Films with (100) faces that contain nitrogen compared by ionisation energy and minimum direct gap

This memo covers 15 films with (100) faces that contain nitrogen. Their ionisation energy and minimum direct gap come from PBEsol calculations run in Quantum ESPRESSO and are given in the table that follows.

```
crystal          crystal structure                    film  ionisation energy (eV)  minimum direct gap (eV)
NaN3(100)                     C2/m                  11.8 Å                    5.57                      4.2
GaNO4(100)                     I-4                   4.5 Å                    7.80                      3.3
Al4N3F3(100)                    C2                  16.2 Å                    4.83                      1.7
Ga2AsN(100)                 Pmn2_1                   7.1 Å                    5.28                      1.4
AlB2N3(100)                  I-4m2                   6.8 Å                    5.39                      1.4
NaLiAsPN4(100)                 I-4                  12.4 Å                    4.53                      1.2
Ga2InN3(100)                Cmc2_1                   5.0 Å                    5.99                      1.2
Sc3Ga2N5(100)                 C2/m                  18.0 Å                    4.38                      1.0
GaIn2As2N(100)                Imm2                   7.7 Å                    4.95                      0.8
La2BiN(100)                 P4/nmm                   4.8 Å                    3.06                      0.7
Sc2AlN3(100)                  C2/m                  13.8 Å                    4.12                      0.7
AlGa2P2N(100)                 Imm2                   7.2 Å                    5.09                      0.4
Sc2InN3(100)                  C2/m                  14.4 Å                    4.12                      0.3
YSc4N5(100)                   C2/m                  18.6 Å                    3.84                      0.3
Sc2AlIn2N5(100)                  –  9 Å, Al at the surface                    4.63                      0.2
```

The largest minimum direct gap in the table belongs to NaN3(100), and the smallest minimum direct gap belongs to Sc2AlIn2N5(100). In most rows, a larger minimum direct gap is paired with a higher ionisation energy. Treat this as a tendency, not a rule. When La2BiN(100) and Sc2AlIn2N5(100) are compared, the tendency is reversed: La2BiN(100) has the larger minimum direct gap, 0.7 eV against 0.2 eV, yet its ionisation energy is lower, 3.06 eV against 4.63 eV. For the 5 crystals that contain scandium, the mean minimum direct gap comes to 0.5 eV. For all others it comes to 1.6 eV.